This table contains the volume per atom and Poisson's ratio of 15 crystals that contain hafnium. All values were obtained from calculations with MACE-MPA-0 in MACE.

| crystal | structure | volume per atom (Å³) | Poisson's ratio |
|---|---|---|---|
| Hf5TiN6 | C2/m | 11.4 | 0.2920 |
| HfCoO3 | R3c | 11.9 | 0.3201 |
| MgHfTa2O8 | P2 | 11.9 | 0.3042 |
| HfTa3NbC5 | Cm | 12.0 | 0.3844 |
| Zr4HfCN4 | R-3m | 12.3 | 0.2620 |
| Zr4Hf2C3N3 | Cm | 12.4 | 0.2214 |
| Hf4Hg3SnO12 | Im-3 | 13.4 | 0.3467 |
| Ba2HfTaO6 | P4/mmm | 14.5 | 0.2809 |
| HfSi2 | Fddd | 16.1 | 0.2493 |
| HfZn2 | cubic Laves | 16.4 | 0.2641 |
| ZrHfCuP | P2_1/m | 16.7 | 0.2793 |
| HfNb3Ge4 | Pmmn | 17.4 | 0.3614 |
| ZrHfPtP | P2_1/m | 17.9 | 0.3179 |
| Hf3Pt | Pm-3n | 19.7 | 0.4175 |
| Sc3ZrHf2FeTe2 | Amm2 | 21.4 | 0.2974 |

The highest Poisson's ratio in the table belongs to Hf3Pt, at 0.4175, while the lowest is that of Zr4Hf2C3N3, at 0.2214. Within this table, the volume per atom and the Poisson's ratio show no clear relation to each other. With values of 11.9 Å³ and 12.0 Å³, MgHfTa2O8 and HfTa3NbC5 are nearly alike in volume per atom, whereas their Poisson's ratio of 0.3042 and 0.3844 sets them clearly apart.